**Density and lattice parameter a of crystals of space group Fm-3m that contain oxygen**

The table lists density and lattice parameter a for 6 crystals of space group Fm-3m that contain oxygen, calculated with WC in SIESTA. The mean atomic mass in the table comes from the formula of each crystal rather than from the calculations.

```
crystal    density (g/cm³)  mean atomic mass (u)  a (Å)
Sr2ZrSnO6            5.760                  48.1  8.217
Ba2ScTaO6            7.168                  59.7  5.803
Ba2LiRuO6            6.165                  47.9  8.019
Sr2TiSnO6            5.707                  43.8  7.987
Ca2LiOsO6            5.590                  37.3  7.627
BaSrTi2O6            5.639                  41.7  7.888
```

Crystals with a higher density tend to have a higher mean atomic mass as well, though not in every case. The tendency does not hold for Ba2LiRuO6 and Sr2ZrSnO6. Although the density of Ba2LiRuO6 is higher (6.165 g/cm³ compared with 5.760 g/cm³), its mean atomic mass of 47.9 u is lower than the 48.1 u of Sr2ZrSnO6. Sr2ZrSnO6 is less dense than Ba2LiRuO6 even though its atoms are heavier on average. The reason is that the volume per atom of Sr2ZrSnO6 is 13.87 Å³, compared with 12.89 Å³ for Ba2LiRuO6, and in the ratio that defines density this larger volume wins out. In density, the table spans from Ca2LiOsO6, at 5.590 g/cm³, up to Ba2ScTaO6, at 7.168 g/cm³.